**Computed elastic constant C33 and basal-plane phonon-limited resistivity at 300 K for crystals that contain platinum**

Listed below are 13 crystals that contain platinum with their elastic constant C33 and basal-plane phonon-limited resistivity at 300 K, all calculated with PBEsol using the unnamed code.

```
crystal        structure  C33 (GPa)  basal-plane phonon-limited resistivity at 300 K (μΩ cm)
Pt3Ru3W2           P-6m2     629.27                                                    24.03
PtRhRu2             P4mm     502.23                                                     8.73
NbPt3           P6_3/mmc     449.28                                                    39.87
Al3NiPtRu           P4mm     352.26                                                    10.21
Nb2Al3Pt        P6_3/mmc     339.42                                                    32.00
Al3CuPt             P3m1     310.73                                                     7.99
MgPt2W            P4/mmm     283.48                                                    12.48
NiCu2Pt           I4/mmm     258.47                                                     6.52
Ag3Pt           P6_3/mmc     248.31                                                     3.07
Cu2PtRh             P4mm     239.19                                                    12.66
Al3NiPtIr           P4mm     230.63                                                    13.71
Ti2Al2Cu2PtRh      P-4m2     203.25                                                    76.44
PdPtGe             I-4m2     198.71                                                     7.70
```

The basal-plane phonon-limited resistivity at 300 K ranges from 3.07 μΩ cm for Ag3Pt to 76.44 μΩ cm for Ti2Al2Cu2PtRh. Within this table, the elastic constant C33 cannot be read from the basal-plane phonon-limited resistivity at 300 K.